### Crystals that contain germanium: density, volume per atom and formation energy

For 8 crystals that contain germanium, the density, volume per atom and formation energy were calculated with BEEF-vdW in VASP and are given below. The mean atomic mass follows directly from the composition and is not a calculated quantity.

| crystal | density (g/cm³) | volume per atom (Å³) | mean atomic mass (u) | formation energy (eV/atom) |
|---|---|---|---|---|
| ZnBeGe2N4 (I-4) | 5.4 | 10.6 | 34 | -0.33 |
| TiZn2GeO6 (R3) | 5.6 | 10.4 | 35 | -1.95 |
| Ca6SiGeO2 (P4/mmm) | 2.9 | 21.4 | 37 | -1.55 |
| VMoSi2Ge2 (Aem2) | 6.8 | 14.1 | 58 | -0.23 |
| Ni5GeAs (P4/mmm) | 8.4 | 12.5 | 63 | -0.24 |
| VMoGe4 (Cmme) | 8.0 | 15.2 | 73 | -0.09 |
| ZnCu2GeTe4 (I-4) | 5.6 | 28.9 | 97 | -0.19 |
| TaWGe (P4/nmm) | 14.5 | 16.7 | 146 | 0.02 |

Of all entries, the density is highest for TaWGe, at 14.5 g/cm³, and lowest for Ca6SiGeO2, at 2.9 g/cm³. Across the table, density and mean atomic mass largely rise together. Ni5GeAs and ZnCu2GeTe4 do not follow this: Ni5GeAs has the higher density (8.4 g/cm³ against 5.6 g/cm³), but its mean atomic mass is lower (63 u against 97 u). The lower density of ZnCu2GeTe4 relative to Ni5GeAs comes from its volume per atom (28.9 Å³ against 12.5 Å³), which outweighs its higher mean atomic mass.